Below you will find electron affinity, ionisation energy and minimum direct gap of 17 films that contain magnesium. The numbers come from r2SCAN calculations run in VASP. The geometries were taken as relaxed with PBEsol, a different method from the one used for these results.

| crystal | crystal structure | film | electron affinity (eV) | ionisation energy (eV) | minimum direct gap (eV) |
|---|---|---|---|---|---|
| MgGeO3(0001) | R-3 | 18.3 Å | 1.591 | 6.13 | 4.66 |
| La2MgHfO6(11-20) | – | 11 Å, O at the surface | 1.736 | 6.06 | 4.37 |
| KMg3In2Bi3(100) | – | 7 Å, In at the surface | 4.315 | 4.64 | 0.33 |
| MgCdSe2(110) | I-42d | 12.7 Å | 3.897 | 6.34 | 2.44 |
| Mg6SiGe2(001) | Immm | 20.2 Å | 3.551 | 4.06 | 0.62 |
| MgCdTeS(11-20) | R3m | 8.6 Å | 3.729 | 6.07 | 2.34 |
| MgF2(001) | rutile | 10.7 Å | 1.323 | 8.27 | 6.95 |
| MgSnCS(11-20) | R3m | 5.7 Å | 3.304 | 3.56 | 0.49 |
| MgZnO2(11-20) | P3m1 | 9.8 Å | 3.356 | 5.95 | 2.60 |
| MgZnSeS(11-20) | R3m | 10.0 Å | 3.269 | 6.15 | 2.88 |
| MgO(10-10) | wurtzite | 5.7 Å | 2.272 | 5.81 | 3.65 |
| CaMg2Sb2(0001) | – | 8 Å, Mg at the surface | 2.274 | 4.12 | 2.21 |
| MgSiAs2(110) | I-42d | 10.5 Å | 4.281 | 5.42 | 1.14 |
| MgSe(11-20) | wurtzite | 6.3 Å | 2.932 | 6.40 | 3.47 |
| Mg2SeS(11-20) | R-3m | 9.4 Å | 3.408 | 5.07 | 1.66 |
| MgSnO2(010) | P2_1/m | 5.3 Å | 2.935 | 4.66 | 1.78 |
| Mg2ZnHg2Te5(010) | Cm | 9.0 Å | 3.739 | 5.57 | 1.83 |

For minimum direct gap, the range runs from 0.33 eV for KMg3In2Bi3(100) up to 6.95 eV for MgF2(001). In most cases a higher ionisation energy goes along with a larger minimum direct gap. Compare MgCdSe2(110) with La2MgHfO6(11-20): MgCdSe2(110) has the higher ionisation energy, 6.34 eV against 6.06 eV, and still its minimum direct gap is smaller, 2.44 eV against 4.37 eV. Likewise, MgSiAs2(110) has a higher ionisation energy than CaMg2Sb2(0001) (5.42 eV against 4.12 eV), but a minimum direct gap that is smaller (1.14 eV against 2.21 eV).